Crystals that contain tin: density, minimum optical phonon frequency and formation energy

Calculated values (MACE-MPA-0, MACE 0.3.16) of the density, minimum optical phonon frequency and formation energy for 10 crystals that contain tin follow.

```
crystal            density (g/cm³)  min. optical phonon at Γ (cm⁻¹)  formation energy (eV/atom)
Ni3Sn2Sb2 (C2/m)             8.344                               84                     -0.2068
LiZnSn2 (P-3m1)              5.808                               68                     -0.0743
Mn5NiGeSn (Amm2)             8.174                               68                     -0.0161
CdSnTe2 (R-3m)               6.572                               51                     -0.3251
CaCu2SnSe4 (I-4)             4.705                               49                     -0.6275
TiSnSe (P3m1)                6.289                               43                     -0.5390
Ge5Sn7 (P3m1)                5.476                               19                      0.0546
ZnSnO3 (Ibam)                4.221                              -99                     -1.4945
SiSn3Se8 (Immm)              5.260                             -120                     -0.1093
La2FeSnS6 (Fm-3m)            4.901                             -166                     -0.9488
```

Of all entries, Ni3Sn2Sb2 has the highest density, at 8.344 g/cm³, and ZnSnO3 the lowest, at 4.221 g/cm³. As a rule, a higher minimum optical phonon frequency goes with a higher density, though not in every case. CaCu2SnSe4 goes against this: its minimum optical phonon frequency is higher than that of Ge5Sn7 (49 cm⁻¹ against 19 cm⁻¹), yet its density is lower (4.705 g/cm³ against 5.476 g/cm³). Where the table gives a negative frequency, read it as imaginary. Such a mode indicates that the structure cannot remain stable in this form.